Crystals of space group Pa-3 that contain sulfur and their lattice parameter a, formation energy and band gap

I ran 9 crystals of space group Pa-3 that contain sulfur through Quantum ESPRESSO 7.5 at the PBE level. The table gives their lattice parameter a, formation energy and band gap. The mean atomic mass is not a result of the runs. It comes from the formula.

```
crystal  a (Å)  formation energy (eV/atom)  mean atomic mass (u)  band gap (eV)
OsS2     5.661                     -0.3743                 84.78          0.000
PdS2     5.962                     -0.2000                 56.85          0.000
RuS2     5.647                     -0.5679                 55.06          0.593
CuS2     5.814                     -0.1055                 42.56          0.000
FeS2     5.401                     -0.5198                 39.99          0.392
MnS2     5.519                     -0.4674                 39.69          0.000
HfS2O6   8.433                     -1.9248                 37.62          4.102
SnS2O6   8.114                     -1.2148                 30.98          1.944
ZrS2O6   8.481                     -1.8845                 27.93          3.457
```

If you sort by band gap, the formation energy mostly drops as you go. A larger band gap tends to mean a lower formation energy. Of these crystals, 3 contain oxygen. Their mean band gap is 3.168 eV, against 0.164 eV for the rest.